### Crystals of two elements, with calculated mean nearest-neighbour distance, minimum direct gap, formation energy and density

Listed here are 15 crystals of two elements together with their mean nearest-neighbour distance, minimum direct gap, formation energy and density. The values were computed with r2SCAN+D3(BJ) in VASP 6.6.1.

```json
[
  {"crystal": "ZrF4", "structure": "Ccce", "mean nearest-neighbour distance (Å)": 2.112, "minimum direct gap (eV)": 6.22, "formation energy (eV/atom)": -4.00, "density (g/cm³)": 4.6},
  {"crystal": "NbCl5", "structure": "I4/m", "mean nearest-neighbour distance (Å)": 2.338, "minimum direct gap (eV)": 2.02, "formation energy (eV/atom)": -1.44, "density (g/cm³)": 2.9},
  {"crystal": "NbBr4", "structure": "C2/m", "mean nearest-neighbour distance (Å)": 2.533, "minimum direct gap (eV)": 1.10, "formation energy (eV/atom)": -1.28, "density (g/cm³)": 4.7},
  {"crystal": "SnCl4", "structure": "P2/c", "mean nearest-neighbour distance (Å)": 2.396, "minimum direct gap (eV)": 2.92, "formation energy (eV/atom)": -1.14, "density (g/cm³)": 3.3},
  {"crystal": "H2O", "structure": "P4_2nm", "mean nearest-neighbour distance (Å)": 0.984, "minimum direct gap (eV)": 6.47, "formation energy (eV/atom)": -1.06, "density (g/cm³)": 1.7},
  {"crystal": "H2O", "structure": "C222_1", "mean nearest-neighbour distance (Å)": 1.065, "minimum direct gap (eV)": 6.14, "formation energy (eV/atom)": -1.03, "density (g/cm³)": 1.2},
  {"crystal": "InSe", "structure": "R3m", "mean nearest-neighbour distance (Å)": 2.644, "minimum direct gap (eV)": 0.82, "formation energy (eV/atom)": -0.66, "density (g/cm³)": 5.4},
  {"crystal": "IrBr3", "structure": "C2/m", "mean nearest-neighbour distance (Å)": 2.495, "minimum direct gap (eV)": 1.83, "formation energy (eV/atom)": -0.60, "density (g/cm³)": 6.8},
  {"crystal": "PdO2", "structure": "CdI2 type", "mean nearest-neighbour distance (Å)": 2.012, "minimum direct gap (eV)": 1.65, "formation energy (eV/atom)": -0.48, "density (g/cm³)": 6.8},
  {"crystal": "CuI", "structure": "zinc blende", "mean nearest-neighbour distance (Å)": 2.588, "minimum direct gap (eV)": 1.74, "formation energy (eV/atom)": -0.35, "density (g/cm³)": 5.9},
  {"crystal": "In2Te5", "structure": "Cmc2_1", "mean nearest-neighbour distance (Å)": 2.814, "minimum direct gap (eV)": 1.17, "formation energy (eV/atom)": -0.31, "density (g/cm³)": 5.9},
  {"crystal": "As2Se3", "structure": "C2/m", "mean nearest-neighbour distance (Å)": 2.483, "minimum direct gap (eV)": 0.83, "formation energy (eV/atom)": -0.12, "density (g/cm³)": 5.4},
  {"crystal": "AsS", "structure": "P-3m1", "mean nearest-neighbour distance (Å)": 2.514, "minimum direct gap (eV)": 0.21, "formation energy (eV/atom)": -0.10, "density (g/cm³)": 4.3},
  {"crystal": "Se2C", "structure": "rutile", "mean nearest-neighbour distance (Å)": 1.693, "minimum direct gap (eV)": 2.46, "formation energy (eV/atom)": 0.68, "density (g/cm³)": 3.1},
  {"crystal": "Te2C", "structure": "Pnma", "mean nearest-neighbour distance (Å)": 1.907, "minimum direct gap (eV)": 1.16, "formation energy (eV/atom)": 1.12, "density (g/cm³)": 4.2}
]
```

Of all entries, H2O (P4_2nm) has the largest minimum direct gap (6.47 eV) and AsS the smallest (0.21 eV). The data indicate that a smaller mean nearest-neighbour distance is usually found alongside a larger minimum direct gap. An exception is found in SnCl4 and Te2C: the minimum direct gap of SnCl4 is larger (2.92 eV against 1.16 eV), but its mean nearest-neighbour distance of 2.396 Å is larger than the 1.907 Å of Te2C.